Films with (11-20) faces: electron affinity and minimum direct gap

Below are the electron affinity and minimum direct gap of 11 films with (11-20) faces. All values come from revPBE+D3(BJ) calculations run in CP2K. All structures come from an earlier relaxation with PBEsol.

```
crystal           crystal structure    film  electron affinity (eV)  minimum direct gap (eV)
InGaZnO4(11-20)                 R3m   5.0 Å                    4.43                    1.320
GaAlAs2(11-20)                  R3m  10.1 Å                    4.27                    1.181
Al5SbAs4(11-20)                 R3m   8.2 Å                    4.21                    1.280
AlCuTe2(11-20)                 P3m1   8.5 Å                    4.13                    1.058
ZnSiN2(11-20)                  P3m1   7.6 Å                    3.91                    1.152
MgZnCd2S4(11-20)               P3m1   6.0 Å                    3.51                    2.516
Li2SnN2(11-20)                P-3m1   6.5 Å                    3.39                    0.858
CdTe(11-20)                wurtzite   6.9 Å                    3.21                    2.148
NaBiS2(11-20)                  R-3m  12.0 Å                    3.01                    1.691
MgO(11-20)                 wurtzite   9.9 Å                    2.25                    3.108
LaLuCO(11-20)                   R3m   5.3 Å                    2.11                    0.372
```

Here, minimum direct gap seems unrelated to electron affinity. Ranked by electron affinity, InGaZnO4(11-20) stands at the top with 4.43 eV and LaLuCO(11-20) at the bottom with 2.11 eV. Averaged over the 3 crystals that contain aluminium, the electron affinity is 4.20 eV, compared with 3.23 eV for all others.